# Table of maximum atomic spin moment, formation energy and volume per atom for crystals that contain cobalt

Please find below the maximum atomic spin moment, formation energy and volume per atom of 10 crystals that contain cobalt, which I calculated with PBE in VASP 6.6.1.

| crystal | structure | max. spin moment of an atom (μB) | formation energy (eV/atom) | volume per atom (Å³) |
|---|---|---|---|---|
| Fe2CoNiPt3Rh | Pm | 3.07 | −0.15 | 13.53 |
| Ba2Ca3Co9 | R3m | 1.57 | 0.22 | 18.88 |
| Hf9Mn6In14Co | Fm-3m | 0.91 | −0.08 | 20.04 |
| Sr3Ga4Co4 | I-43m | 0.44 | −0.25 | 19.69 |
| Ca2Co7P4 | Pmn2_1 | 0.38 | −0.69 | 13.06 |
| La2GaCo2B2 | C2/c | 0.01 | −0.26 | 16.00 |
| TaCo2P | I4_1/amd | 0.00 | −0.53 | 12.26 |
| ZrCoP | Pnma | 0.00 | −1.18 | 13.96 |
| BaGa2CoPt | P2_1/c | 0.00 | −0.51 | 21.81 |
| SrCo2P4 | Fddd | 0.00 | −0.66 | 16.60 |

There is a general tendency for the maximum atomic spin moment to be larger where the formation energy is higher. For BaGa2CoPt and Ca2Co7P4 the tendency is reversed. The formation energy is −0.51 eV/atom for BaGa2CoPt and −0.69 eV/atom for Ca2Co7P4, while the maximum atomic spin moment is 0.00 μB and 0.38 μB, so that the maximum atomic spin moment of BaGa2CoPt is smaller despite its higher formation energy. Taking separately the 4 crystals that contain phosphorus, I find a mean maximum atomic spin moment of 0.10 μB, compared with 1.00 μB for the other crystals.